### Films with (010) faces: calculated electron affinity, ionisation energy and mean nearest-neighbour distance

The table below collects the electron affinity, ionisation energy and mean nearest-neighbour distance of 12 films with (010) faces, all of which were calculated at the r2SCAN level with GPAW.

| crystal | crystal structure | film | electron affinity (eV) | ionisation energy (eV) | mean nearest-neighbour distance (Å) |
|---|---|---|---|---|---|
| InI(010) | Cmcm | 12.4 Å | 3.015 | 4.8 | 3.2078 |
| MgCdHgTe3(010) | Imm2 | 9.2 Å | 3.855 | 5.6 | 2.7727 |
| BaSnS2(010) | P2_1/c | 12.5 Å | 1.719 | 4.0 | 2.6949 |
| Ga2InAs3(010) | Cmc2_1 | 10.6 Å | 3.944 | 5.1 | 2.4590 |
| Al2GaAs3(010) | Imm2 | 12.2 Å | 4.061 | 5.4 | 2.4421 |
| AlGa2As3(010) | Imm2 | 12.1 Å | 4.119 | 5.4 | 2.4402 |
| AlGa4As5(010) | Cm | 8.1 Å | 3.967 | 5.3 | 2.4382 |
| Al3As2P(010) | Imm2 | 11.9 Å | 4.239 | 5.7 | 2.3910 |
| InCuSeS(010) | Cc | 4.0 Å | 3.821 | 5.6 | 2.3412 |
| ZnSiAsP(010) | Cc | 11.6 Å | 4.586 | 5.6 | 2.3001 |
| CaF2(010) | Pmc2_1 | 12.5 Å | 1.851 | 8.3 | 2.2465 |
| Si2GeN4(010) | P2_1/m | 4.4 Å | 5.155 | 6.1 | 1.6971 |

- The largest mean nearest-neighbour distance in the set belongs to InI(010) (3.2078 Å), and the smallest to Si2GeN4(010) (1.6971 Å).
- The data suggest that the ionisation energy is generally lower in crystals whose mean nearest-neighbour distance is larger.
- A counterexample is provided by MgCdHgTe3(010), whose mean nearest-neighbour distance is larger than that of AlGa4As5(010) (2.7727 Å against 2.4382 Å) while its ionisation energy is higher (5.6 eV against 5.3 eV).